For 13 crystals that contain nickel, the Fermi velocity, degree of spin polarisation near the Fermi level, density of states near the Fermi level and net spin moment per atom were calculated with LAK using VASP 6.6.1, and the results are collected below. Each crystal structure had first been relaxed with PBE, and these calculations build on that.

\begin{tabular}{lrrrrr}
\hline
crystal & structure & mean Fermi velocity (×10⁵ m/s) & degree of spin polarisation (\%) & DOS within 0.2 eV of the Fermi level (states/eV per atom) & net moment per atom (μB) \\
\hline
NiAu & WC type & 2.356 & 81.40 & 1.5 & 0.33 \\
NiCuRh & P3m1 & 5.769 & 26.25 & 0.5 & 0.45 \\
Ni3Au & Cu3Au type & 2.766 & 78.42 & 1.2 & 0.60 \\
NiPt & WC type & 3.863 & 64.97 & 0.8 & 0.63 \\
Ni3Pt & Cu3Au type & 2.942 & 75.05 & 1.1 & 0.76 \\
CoNiCu & I4mm & 3.793 & 60.90 & 0.7 & 0.86 \\
FeNiPtMo & P4mm & 3.845 & 0.25 & 0.7 & 1.00 \\
FeNiPtW & P4mm & 3.924 & 3.31 & 0.7 & 1.04 \\
MnCdNiAg & P4mm & 4.756 & 38.34 & 0.5 & 1.17 \\
FeNi2Pt & P-6m2 & 3.029 & 73.18 & 1.1 & 1.17 \\
FeNiIr2 & P4/mmm & 3.554 & 0.69 & 0.9 & 1.37 \\
Fe2NiPt & Cmmm & 4.863 & 58.64 & 0.6 & 1.78 \\
FeCo2Ni & P4/mmm & 3.965 & 61.20 & 0.7 & 1.82 \\
\hline
\end{tabular}

The degree of spin polarisation near the Fermi level ranges from 0.25 % for FeNiPtMo up to 81.40 % for NiAu. A higher degree of spin polarisation near the Fermi level tends to come with a higher density of states near the Fermi level in this table. It does not hold for MnCdNiAg and FeNiPtMo. Here the crystal with the higher degree of spin polarisation near the Fermi level, MnCdNiAg (38.34 % against 0.25 %), is also the one whose density of states near the Fermi level is lower (0.5 states/eV per atom against 0.7 states/eV per atom). The 6 crystals that contain iron have a mean degree of spin polarisation near the Fermi level of 32.88 %, the others one of 60.76 %.